Computed Debye temperature and formation energy of selected crystals of three elements

For this report I calculated the Debye temperature and formation energy of 18 crystals of three elements, using r2SCAN in the unnamed code, and the results are gathered in the table below.

```
crystal          structure  elastic Debye temperature (K)  formation energy (eV/atom)
GdSiO                 R-3m                         414.36                       -2.29
LuIn3C3           P6_3/mmc                         412.25                        0.35
In4Bi3As             P-43m                         165.38                       -0.13
LuWO4                 Cmmm                         431.06                       -2.82
Y2CuO4              I4/mmm                         489.30                       -2.96
Pb2SeS              P4/mmm                         216.54                       -0.68
BaGeO3    cubic perovskite                         596.23                       -2.31
BaTiSe3   cubic perovskite                         263.63                       -1.67
LaWO4                 Cmmm                         363.13                       -2.69
Lu4SeS3              Pm-3m                         271.84                       -2.00
KGdTe2                R-3m                         188.98                       -1.65
KLuTe2                R-3m                         193.38                       -1.59
ScWO4                 Cmmm                         538.86                       -2.85
Y3InN                Pm-3m                         401.56                       -1.20
Si4SnC5               P3m1                         904.66                       -0.02
ScIn3C3           P6_3/mmc                         448.18                        0.39
CdBiO3                  R3                         292.43                       -1.15
Zn2CdO3             Cmc2_1                         322.86                       -1.48
```

In this table there is no clear relationship between the formation energy and the Debye temperature.